For 10 crystals that contain germanium, we worked out the transverse speed of sound, Young's modulus and elastic constant C12. The method was rigid-ion Morse, and the program was LAMMPS. The table shows the values.

<table>
<tr><th>crystal</th><th>structure</th><th>transverse speed of sound (km/s)</th><th>Young's modulus (GPa)</th><th>C12 (GPa)</th></tr>
<tr><td>ZrGeO4</td><td>P-42_1m</td><td>4.958</td><td>357.81</td><td>224.2</td></tr>
<tr><td>GeO2</td><td>Pa-3</td><td>4.332</td><td>321.27</td><td>214.2</td></tr>
<tr><td>SiGeSn2O8</td><td>I-4m2</td><td>3.598</td><td>199.53</td><td>175.5</td></tr>
<tr><td>CaGeO3</td><td>cubic perovskite</td><td>4.955</td><td>313.28</td><td>155.6</td></tr>
<tr><td>MgGeO3</td><td>R-3</td><td>4.340</td><td>235.87</td><td>145.8</td></tr>
<tr><td>Zn4SiGeSn2O12</td><td>R3</td><td>3.944</td><td>263.73</td><td>141.5</td></tr>
<tr><td>Mg2Ge3O8</td><td>P6_3mc</td><td>3.740</td><td>178.44</td><td>136.1</td></tr>
<tr><td>Ba2GeSnO6</td><td>P4/mmm</td><td>3.674</td><td>242.84</td><td>116.8</td></tr>
<tr><td>GeSnO4</td><td>F-43m</td><td>2.670</td><td>57.06</td><td>86.1</td></tr>
<tr><td>SiGeSn2O8</td><td>P-4m2</td><td>2.818</td><td>60.54</td><td>64.0</td></tr>
</table>

- In most cases, a higher Young's modulus goes with a higher elastic constant C12. There may be exceptions.
- Zn4SiGeSn2O12 and SiGeSn2O8 (I-4m2) go against this trend. The Young's modulus of Zn4SiGeSn2O12 is higher (263.73 GPa against 199.53 GPa). But its elastic constant C12 is lower (141.5 GPa against 175.5 GPa).
- Of the crystals in the table, 5 contain tin. On average, their elastic constant C12 is 116.8 GPa. For the remaining ones it is 175.2 GPa.
- The highest elastic constant C12 belongs to ZrGeO4, with 224.2 GPa. The lowest elastic constant C12 belongs to SiGeSn2O8 (P-4m2), with 64.0 GPa.